Calculated maximum atomic spin moment and work function for single layers

Below are the maximum atomic spin moment and work function of 7 single layers. Every value was computed with PBEsol using GPAW 26.7.0 with local orbitals.

```
crystal   max. spin moment of an atom (μB)  work function (eV)
HfVTe4                               1.380                 4.8
HfVS4                                0.968                 5.8
Ta2VS6                               0.479                 6.0
HfVO4                                0.993                 6.1
Mo3Se2S4                             0.463                 5.3
TaV2S6                               0.455                 6.0
VS2                                  0.577                 6.0
```

Across these crystals, the work function and the maximum atomic spin moment do not appear to be related in any obvious way. HfVTe4 has the largest maximum atomic spin moment in the table, at 1.380 μB, while TaV2S6 has the smallest maximum atomic spin moment, at 0.455 μB.